**Crystals of four elements and their effective hole mass and band gap**

For 16 crystals of four elements, the effective hole mass and band gap were obtained from SCAN calculations carried out with VASP 6.6.1, and the results are collected in the following table. Before the calculations, the structures were relaxed with r2SCAN.

| crystal | hole mass (mₑ) | band gap (eV) |
|---|---|---|
| TiSn3Se4S4 (Cm) | 0.77 | 0.3 |
| Cd4HgTe4Se (P1) | 0.12 | 0.5 |
| K2TiAg2Te4 (P4_2/mcm) | 0.42 | 1.0 |
| HgSiH2O4 (Pmc2_1) | 1.60 | 1.1 |
| ZnCdSeS (P3m1) | 0.34 | 1.6 |
| Sc3Al2InN6 (Cm) | 0.44 | 1.6 |
| NaAgH2S2 (Pm) | 0.96 | 2.0 |
| HfSi2GeO8 (Pmmm) | 1.70 | 2.2 |
| AlGa2InO6 (Cm) | 1.51 | 2.6 |
| LaZrNO2 (I2_12_12_1) | 1.26 | 2.7 |
| MgHfTiO5 (Amm2) | 3.00 | 3.4 |
| Sc2AlGaO6 (P-6m2) | 1.18 | 3.8 |
| LaYNb2O8 (P2) | 1.98 | 3.8 |
| LuYTa2O8 (P2) | 1.97 | 4.5 |
| SrHfSi3O9 (P-6c2) | 2.82 | 5.3 |
| K2SeOF4 (Cmcm) | 6.35 | 5.5 |

A larger effective hole mass is usually accompanied by a larger band gap in this table. An exception is HfSi2GeO8 compared with Sc2AlGaO6. Its effective hole mass is larger: 1.70 mₑ versus 1.18 mₑ. Its band gap is smaller: 2.2 eV versus 3.8 eV.

Similarly, whereas TiSn3Se4S4 has a larger effective hole mass than ZnCdSeS (0.77 mₑ and 0.34 mₑ respectively), the band gap of TiSn3Se4S4 is smaller than that of ZnCdSeS, with values of 0.3 eV and 1.6 eV. For the 10 crystals that contain oxygen, the effective hole mass averages 2.34 mₑ. The other crystals have a mean value of 0.51 mₑ. The effective hole mass ranges from 0.12 mₑ for Cd4HgTe4Se to 6.35 mₑ for K2SeOF4.